# Computed refractive indices at 589 nm in crystals of two elements

For this exercise I calculated the refractive indices at 589 nm of 10 crystals of two elements with mBJ, running VASP 6.6.1, and collected the results in the table below. The crystal structures come from an earlier relaxation with HSE06. I did not calculate the mean atomic mass. It comes directly from the chemical formula.

| crystal | refractive index at 589 nm | mean atomic mass (u) |
|---|---|---|
| ZnS (P6_3mc) | 2.2 | 48.7 |
| FeSi (P2_13) | 4.7 | 42.0 |
| MgSe (zinc blende) | 2.1 | 51.6 |
| BAs (zinc blende) | 3.1 | 42.9 |
| BP (zinc blende) | 2.9 | 20.9 |
| Ta2O5 (C2/m) | 1.8 | 63.1 |
| BeO (P4_2/mnm) | 1.6 | 12.5 |
| SiC (P3m1) | 2.5 | 20.0 |
| SiC (zinc blende) | 2.5 | 20.0 |
| BeS (P4_2/mnm) | 2.2 | 20.5 |

The mean atomic mass and refractive index at 589 nm columns show no clear relation to each other.